Table of volume per atom and shortest interatomic distance for crystals of two elements

Listed here are 9 crystals of two elements together with their volume per atom and shortest interatomic distance, which were obtained from r2SCAN calculations in the unnamed plane-wave code. Mean atomic masses were obtained from the formulas and are not outputs of the calculations.

| crystal | structure | mean atomic mass (u) | volume per atom (Å³) | shortest distance (Å) |
|---|---|---|---|---|
| BN | wurtzite | 12 | 5.9 | 1.56 |
| BP | zinc blende | 21 | 11.7 | 1.96 |
| TiO | NiAs type | 32 | 9.6 | 2.15 |
| ZnF2 | anatase | 34 | 12.8 | 2.02 |
| TiSi2 | Cmcm | 35 | 14.2 | 2.38 |
| MnSi | P2_13 | 42 | 11.8 | 2.32 |
| CoSi | P2_13 | 44 | 10.5 | 2.29 |
| AlRu | CsCl type | 64 | 13.3 | 2.58 |
| TiSb | CsCl type | 85 | 19.7 | 2.95 |

Crystals with a higher mean atomic mass tend to have a larger shortest interatomic distance as well. Compared with TiSi2, CoSi has a higher mean atomic mass (44 u vs. 35 u) and still a smaller shortest interatomic distance (2.29 Å vs. 2.38 Å), contrary to the trend.